Below are 12 crystals of three elements. For each, the elastic constant C13 and shear modulus are given. The values come from PET-MAD-S 1.6 calculations in UPET.

```
crystal    structure  C13 (GPa)  shear modulus (GPa)
Y2InN3        I4/mmm       95.5                  108
Ta2W2Mo         I4mm      137.9                   78
HfCuN2          P3m1      130.1                   69
ZnAgPt2       P4/mmm      151.1                   56
Sc2GeS          R-3m       62.9                   49
BaAlGe         P-6m2       25.5                   36
Ga7Sb5As2        R3m       25.2                   33
NaMgSb        P4/nmm       15.5                   23
ZnSnBi2          R3m       19.9                   17
TiZnBr6          R-3       18.2                   15
AgInTe2          R3m       23.7                    9
CsRbBr2         R-3m        9.2                    6
```

The highest shear modulus belongs to Y2InN3, at 108 GPa. The lowest shear modulus belongs to CsRbBr2, at 6 GPa. In most cases a higher elastic constant C13 goes with a higher shear modulus. This is a tendency, not a law.

An exception: ZnAgPt2 has a higher elastic constant C13 than Y2InN3 (151.1 GPa against 95.5 GPa). Its shear modulus is lower all the same (56 GPa against 108 GPa). AgInTe2 is also an exception. Its elastic constant C13 is higher than that of NaMgSb, 23.7 GPa against 15.5 GPa. Yet its shear modulus is lower: 9 GPa against 23 GPa.